# Band gaps for a set of crystals of space group P-42m that contain oxygen

For 8 crystals of space group P-42m that contain oxygen, the table gives band gaps as calculated with LDA in GPAW 26.7.0. Relaxation of the structures was done separately, with r2SCAN. The formula alone fixes the mean atomic mass, so it is not a result of the calculations.

| crystal | band gap (eV) | mean atomic mass (u) |
|---|---|---|
| HfSn3O8 | 1.803 | 55.22 |
| ZrHf2TiO8 | 3.336 | 52.01 |
| ZrHf2MoO8 | 0.531 | 56.01 |
| Ba3CaZr4O12 | 3.342 | 50.45 |
| BaCa3Zr4O12 | 3.666 | 40.72 |
| ZrHf2NbO8 | 0.000 | 55.76 |
| ZrHf2SiO8 | 3.760 | 50.36 |
| ZrHf2GeO8 | 3.835 | 54.07 |

As a rule, where the band gap is larger, the mean atomic mass is lower. Exceptions exist. For ZrHf2GeO8, the band gap is 3.835 eV and the mean atomic mass 54.07 u, for Ba3CaZr4O12 they are 3.342 eV and 50.45 u, so the band gap of ZrHf2GeO8 is larger while its mean atomic mass is higher. ZrHf2GeO8 has the largest band gap, 3.835 eV, and ZrHf2NbO8 the smallest, 0.000 eV.